The following table gives the calculated band gap and effective electron mass of 6 sheets that contain selenium. The calculations were carried out with PBEsol in GPAW. Prior to these calculations, the structures had been relaxed with r2SCAN+D3(BJ).

```json
[
  {"crystal": "MoSe2", "form": "3 layers", "band gap (eV)": 1.029, "electron mass (mₑ)": 0.6},
  {"crystal": "MoTeSe", "form": "single layer", "band gap (eV)": 1.268, "electron mass (mₑ)": 0.6},
  {"crystal": "Mo4Se7S", "form": "single layer", "band gap (eV)": 1.467, "electron mass (mₑ)": 0.5},
  {"crystal": "Hf3SeS5", "form": "3 layers", "band gap (eV)": 0.976, "electron mass (mₑ)": 0.4},
  {"crystal": "GaInTeSe", "form": "2 layers", "band gap (eV)": 1.007, "electron mass (mₑ)": 0.1},
  {"crystal": "BiSbTeSe2", "form": "2 layers", "band gap (eV)": 0.631, "electron mass (mₑ)": 0.1}
]
```

As a rule, though not without exceptions, the crystals with the larger band gaps are also those with the larger effective electron masses. The tendency does not hold for Mo4Se7S and MoSe2. Here Mo4Se7S has the larger band gap (1.467 eV, against 1.029 eV for MoSe2), but its effective electron mass, 0.5 mₑ, is smaller than the 0.6 mₑ found for MoSe2. Of the crystals listed, 3 contain molybdenum. Their mean effective electron mass is 0.6 mₑ, against 0.2 mₑ for the others.